The table that follows reports the mean nearest-neighbour distance, Debye temperature, elastic constant C12 and shear modulus of 6 crystals of two elements, each calculated with r2SCAN+rVV10 in VASP 6.6.1.

\begin{tabular}{lrrrrr}
\hline
crystal & structure & mean nearest-neighbour distance (Å) & elastic Debye temperature (K) & C12 (GPa) & shear modulus (GPa) \\
\hline
MnPt3 & Cu3Au type & 2.76 & 322.36 & 190.50 & 101.2 \\
CrSi2 & P6\_422 & 2.45 & 852.49 & 75.98 & 178.8 \\
RbAu & CsCl type & 3.50 & 123.37 & 14.33 & 10.1 \\
Si5C3 & P-43m & 1.99 & 953.48 & 104.71 & 133.2 \\
GaSb & zinc blende & 2.65 & 257.05 & 38.78 & 31.4 \\
HfRh3 & Cu3Au type & 2.76 & 419.75 & 188.11 & 131.8 \\
\hline
\end{tabular}

Among these crystals, RbAu has the largest mean nearest-neighbour distance at 3.50 Å, while Si5C3 has the smallest at 1.99 Å. The mean nearest-neighbour distance and the Debye temperature largely run against each other, so a larger mean nearest-neighbour distance mostly comes with a lower Debye temperature. The trend does not hold for HfRh3 and GaSb. Although the mean nearest-neighbour distance of HfRh3, 2.76 Å, is larger than that of GaSb, 2.65 Å, its Debye temperature is higher, at 419.75 K against 257.05 K.